Using MACE 0.3.16 with MACE-MPA-0, the density and volume per atom were calculated for 11 crystals that contain gallium, and the results are gathered in the table.

```
crystal      structure  density (g/cm³)  volume per atom (Å³)
Ta4GaTe4Se4      F-43m              8.0                  25.8
AlGa5P6           P3m1              3.7                  21.0
Nb6GaGe           Pm-3              8.4                  17.2
AlGa3Sb3As        Amm2              5.0                  28.2
GaIn4Sb5           R3m              5.4                  34.9
LiGaO2        I4_1/amd              5.0                   9.0
MgGa2As2          R-3m              4.8                  21.7
Lu2GaPt8Sb         R3m             15.9                  18.3
NaGaO2          P4/mmm              5.0                  10.3
AlGa2BN4          P3m1              4.9                  10.0
GaAu            P4/nmm             12.2                  18.2
```

Among these crystals, GaIn4Sb5 has the largest volume per atom at 34.9 Å³, while LiGaO2 has the smallest at 9.0 Å³. No obvious connection between the volume per atom and the density emerges from these values. Mean atomic mass divided by volume per atom gives the density. When these are expressed in u and Å³, the conversion to g/cm³ is a multiplication by 1.6605. The 3 crystals that contain antimony have a mean volume per atom of 27.1 Å³, compared with 16.6 Å³ for the rest.